## Calculated bulk modulus, estimated Vickers hardness and mean nearest-neighbour distance of crystals that contain arsenic

Here you find 9 crystals that contain arsenic with their bulk modulus, estimated Vickers hardness and mean nearest-neighbour distance, each calculated with r2SCAN in the unnamed plane-wave code.

```json
[
  {"crystal": "GaIn2SbAs2 (P3m1)", "bulk modulus (GPa)": 55, "estimated Vickers hardness (GPa)": 4, "mean nearest-neighbour distance (Å)": 2.6136},
  {"crystal": "In4As3P (Pm)", "bulk modulus (GPa)": 60, "estimated Vickers hardness (GPa)": 4, "mean nearest-neighbour distance (Å)": 2.6027},
  {"crystal": "In2AsP (Pm)", "bulk modulus (GPa)": 63, "estimated Vickers hardness (GPa)": 5, "mean nearest-neighbour distance (Å)": 2.5849},
  {"crystal": "Al6Sb3As2P (P3m1)", "bulk modulus (GPa)": 65, "estimated Vickers hardness (GPa)": 6, "mean nearest-neighbour distance (Å)": 2.5123},
  {"crystal": "Ga3InAs4 (P3m1)", "bulk modulus (GPa)": 67, "estimated Vickers hardness (GPa)": 6, "mean nearest-neighbour distance (Å)": 2.4768},
  {"crystal": "Al6SbAs5 (P3m1)", "bulk modulus (GPa)": 71, "estimated Vickers hardness (GPa)": 6, "mean nearest-neighbour distance (Å)": 2.4717},
  {"crystal": "Al2AsP (P-4m2)", "bulk modulus (GPa)": 83, "estimated Vickers hardness (GPa)": 7, "mean nearest-neighbour distance (Å)": 2.4020},
  {"crystal": "Al2Ga4As3P3 (P1)", "bulk modulus (GPa)": 81, "estimated Vickers hardness (GPa)": 8, "mean nearest-neighbour distance (Å)": 2.3876},
  {"crystal": "In3BAs2P2 (R3m)", "bulk modulus (GPa)": 70, "estimated Vickers hardness (GPa)": 5, "mean nearest-neighbour distance (Å)": 2.3677}
]
```

In general, a larger mean nearest-neighbour distance goes with a lower bulk modulus in this table. Al2AsP does not fit this tendency: its mean nearest-neighbour distance is larger than that of In3BAs2P2 (2.4020 Å against 2.3677 Å), yet its bulk modulus is higher, 83 GPa against 70 GPa. The mean nearest-neighbour distance ranges from 2.3677 Å for In3BAs2P2 up to 2.6136 Å for GaIn2SbAs2.